### Crystals that contain boron: mean nearest-neighbour distance and lattice thermal conductivity at 300 K

For 6 crystals that contain boron, the mean nearest-neighbour distance and lattice thermal conductivity at 300 K were calculated with rev-vdW-DF2 using Quantum ESPRESSO 7.5, and the results are given below. The column of mean atomic mass is derived from the formula alone and involves no calculation.

```
crystal    structure  mean atomic mass (u)  mean nearest-neighbour distance (Å)  lattice thermal conductivity at 300 K (W/(m K))
BTe            P-3m1                 69.20                                1.996                                            44.27
BSe            P-3m1                 44.89                                1.892                                            70.43
BS             P-3m1                 21.44                                1.826                                           137.22
BN          P6_3/mmc                 12.41                                1.450                                           228.82
BN          wurtzite                 12.41                                1.565                                           655.70
BN       zinc blende                 12.41                                1.568                                           818.53
```

BN (zinc blende) has the highest lattice thermal conductivity at 300 K, 818.53 W/(m K), while BTe has the lowest, 44.27 W/(m K). The mean atomic mass and the lattice thermal conductivity at 300 K tend to move in opposite directions: a higher mean atomic mass usually goes with a lower lattice thermal conductivity at 300 K.

The lattice thermal conductivity at 300 K decreases steadily in the series BS 137.22 W/(m K), BSe 70.43 W/(m K), BTe 44.27 W/(m K). The mean lattice thermal conductivity at 300 K is 567.68 W/(m K) for the 3 crystals that contain nitrogen and 83.97 W/(m K) for the others.